What follows is a table of 15 point defects in crystals that contain tungsten with their substitution energy and density of states near the Fermi level. None of the values is measured. All were calculated at the PBE level using CP2K.

| crystal | crystal structure | defect | substitution energy (eV) | DOS within 0.4 eV of the Fermi level (states/eV per atom) |
|---|---|---|---|---|
| W3Mo5N8 | Cm | V-doped, cell of 32 atoms | -1.66 | 0.4 |
| TiWPC | P-6m2 | O-doped, cell of 32 atoms | -1.44 | 0.4 |
| NbW2CN2 | P3m1 | Hf-doped, cell of 24 atoms | -0.74 | 0.2 |
| WSiGe | I4mm | Al-doped, cell of 27 atoms | -0.25 | 0.2 |
| NbAlWC | P-6m2 | N-doped, cell of 32 atoms | -0.15 | 0.5 |
| NbCrW2P2 | P4mm | Hf-doped, cell of 24 atoms | -0.13 | 0.5 |
| TaWSi4 | C2/m | Zr-doped, cell of 36 atoms | 0.26 | 0.3 |
| TiCo6W | P4/mmm | Hf-doped, cell of 32 atoms | 0.29 | 1.0 |
| TiTaWC3 | I4mm | V-doped, cell of 30 atoms | 0.54 | 0.3 |
| IrWO4 | Cmmm | In-doped, cell of 24 atoms | 1.31 | 0.4 |
| Al5W | P6_322 | In-doped, cell of 36 atoms | 1.35 | 0.2 |
| WSi2C3 | P3m1 | B-doped, cell of 48 atoms | 1.42 | 0.3 |
| WMoN2 | P3m1 | S-doped, cell of 32 atoms | 2.31 | 0.4 |
| Hf2W2C3 | R-3m | Cl-doped, cell of 28 atoms | 3.40 | 0.5 |
| TaWSe4 | – | Sb-doped, sheet, cell of 36 atoms | 3.61 | 0.3 |

Knowing the substitution energy of a crystal in this table tells us little about its density of states near the Fermi level. The substitution energy spans from -1.66 eV for V-doped W3Mo5N8 up to 3.61 eV for Sb-doped TaWSe4. Here the defects are neutral, and the energies refer to exchange of atoms with the pure elements.